For 7 crystals of space group Fm-3m that contain oxygen, lattice parameter a, maximum atomic spin moment and formation energy were calculated with LDA using the unnamed plane-wave code. The results are given below.

```
crystal    a (Å)  max. spin moment of an atom (μB)  formation energy (eV/atom)
La2TiVO6    7.68                              0.67                      -3.436
Gd2MnRuO6   7.56                              6.77                      -2.466
La2MnFeO6   7.55                              2.45                      -2.838
BaLaFe2O6   7.61                              2.42                      -2.543
MnNi6O8     8.04                              2.16                      -0.975
MnZn6O8     8.37                              2.38                      -1.643
La2MnCoO6   7.51                              2.49                      -2.787
```

The largest lattice parameter a in the table belongs to MnZn6O8 (8.37 Å), the smallest to La2MnCoO6 (7.51 Å). A larger maximum atomic spin moment mostly goes with a smaller lattice parameter a in this table. MnZn6O8 and La2TiVO6 do not follow this tendency. MnZn6O8 has the larger maximum atomic spin moment (2.38 μB against 0.67 μB), but its lattice parameter a is larger (8.37 Å against 7.68 Å). Mean lattice parameter a: 7.59 Å for the 4 crystals that contain lanthanum, 7.99 Å for the remaining ones.